**Overview of maximum shift of a host atom and outward shift of the neighbours for oxygen vacancies**

For 10 oxygen vacancies we calculated the maximum shift of a host atom and outward shift of the neighbours with PBEsol in VASP, and the results are in the table below.

| crystal | crystal structure | defect | max. shift of a host atom (Å) | mean outward shift of neighbours (Å) |
|---|---|---|---|---|
| HfTiAl4O10 | Amm2 | O vacancy (next to 3 Al and 1 Ti), cell of 47 atoms | 0.1 | 0.0 |
| B2O3 | P3_121 | O vacancy (site 1 of 2), cell of 44 atoms | 0.5 | -0.3 |
| ZrHf3O8 | I-42m | O vacancy (next to 1 Hf and 1 Zr), cell of 23 atoms | 0.1 | -0.1 |
| TaNbO3 | Cm | O vacancy (next to 1 Nb and 2 Ta), cell of 29 atoms | 0.1 | -0.1 |
| SiO2 | C2 | O vacancy (site 1 of 5), cell of 23 atoms | 0.3 | -0.2 |
| Ba3Ta2NiO9 | P-3m1 | O vacancy (next to 2 Ta), cell of 29 atoms | 0.1 | 0.0 |
| CaTaO3 | cubic perovskite | O vacancy, cell of 39 atoms | 0.6 | -0.6 |
| BaNb2PbO6 | P4/mmm | O vacancy (2-fold site), cell of 39 atoms | 0.3 | -0.1 |
| VO2 | Pnma | O vacancy (2-fold site), cell of 23 atoms | 0.3 | 0.2 |
| BaO2 | I4/mmm | O vacancy, cell of 23 atoms | 0.4 | -0.4 |

On the whole, the outward shift of the neighbours and the maximum shift of a host atom move in opposite directions: a larger outward shift of the neighbours tends to come with a smaller maximum shift of a host atom. The O vacancy in VO2 and the O vacancy in ZrHf3O8 do not follow this. The outward shift of the neighbours of the O vacancy in VO2 is larger (0.2 Å versus -0.1 Å), but its maximum shift of a host atom of 0.3 Å is larger than the 0.1 Å of the O vacancy in ZrHf3O8. The largest outward shift of the neighbours in the table belongs to the O vacancy in VO2 (0.2 Å), the smallest outward shift of the neighbours to the O vacancy in CaTaO3 (-0.6 Å).